**Formation energy, density and volume per atom of crystals that contain bromine**

The table lists 10 crystals that contain bromine together with their formation energy, density and volume per atom, as calculated with SevenNet-l3i5+D3(BJ) in SevenNet.

| crystal | structure | formation energy (eV/atom) | density (g/cm³) | volume per atom (Å³) |
|---|---|---|---|---|
| BiSb3Br4O4 | I4mm | -1.239 | 6.57 | 20.16 |
| Ta3Nb3Br16 | Cm | -1.095 | 6.23 | 25.46 |
| HgIBr | P-4m2 | -0.595 | 6.02 | 37.48 |
| CdBr2 | P-3m1 | -1.069 | 5.18 | 29.07 |
| Cs2SnI4Br2 | I4/mmm | -1.324 | 4.73 | 41.05 |
| Cs2SnI4BrCl | I4mm | -1.345 | 4.60 | 40.42 |
| Li6CdBr8 | Fm-3m | -1.615 | 4.06 | 21.61 |
| Cs2NaLaBr5Cl | I4mm | -2.126 | 3.82 | 37.47 |
| Na6CdBr8 | Fm-3m | -1.647 | 3.63 | 27.13 |
| CuH12C4Br2N20 | P4nc | -0.085 | 2.24 | 10.71 |

None of the other crystals reaches the volume per atom of Cs2SnI4Br2, which is 41.05 Å³, and none goes below that of CuH12C4Br2N20, which is 10.71 Å³. We see no clear relation between the volume per atom and the formation energy in this table. Splitting the table, we find a mean volume per atom of 39.65 Å³ for the 3 crystals that contain iodine and 24.52 Å³ for the others.